**Table of bulk modulus, minimum optical phonon frequency and maximum zone-centre phonon frequency without LO shift for crystals of space group Imm2**

This table holds calculated values for 13 crystals of space group Imm2. It gives their bulk modulus, minimum optical phonon frequency and maximum zone-centre phonon frequency without LO shift. GFN1-xTB in tblite was used.

| crystal | bulk modulus (GPa) | min. optical phonon at Γ (cm⁻¹) | max. phonon at Γ, no LO shift (cm⁻¹) |
|---|---|---|---|
| B3PN2 | 272 | 352.25 | 982.1 |
| B5As2N3 | 242 | 185.63 | 987.0 |
| Si4GeSnC4 | 167 | 94.47 | 765.7 |
| AlGa2P3 | 69 | 89.79 | 379.7 |
| Al5AsP4 | 69 | 74.92 | 410.5 |
| Ga5AsP4 | 67 | 63.69 | 338.0 |
| Al5As2P3 | 69 | 61.75 | 417.2 |
| Al2Ga2InP5 | 71 | 55.91 | 395.1 |
| AlGa4As5 | 54 | 51.20 | 325.3 |
| Si4Ge5Sn | 75 | 45.17 | 348.2 |
| In3AsP2 | 62 | 39.72 | 340.4 |
| In5AsP4 | 64 | 35.70 | 346.3 |
| W3MoSe2S6 | 58 | 23.69 | 428.9 |

The maximum zone-centre phonon frequency without LO shift ranges from 325.3 cm⁻¹ for AlGa4As5 to 987.0 cm⁻¹ for B5As2N3. Crystals with a higher bulk modulus mostly have a higher maximum zone-centre phonon frequency without LO shift.

Si4Ge5Sn is an exception. Its bulk modulus is higher than that of W3MoSe2S6 (75 GPa against 58 GPa). But its maximum zone-centre phonon frequency without LO shift is lower: 348.2 cm⁻¹ against 428.9 cm⁻¹. Consider Al5AsP4 410.5 cm⁻¹, Ga5AsP4 338.0 cm⁻¹, In5AsP4 346.3 cm⁻¹. One element goes down a group from each crystal to the next. The maximum zone-centre phonon frequency without LO shift does not change in one direction. Some of these crystals exist only on paper. Calculations of this kind do not show which ones can be made.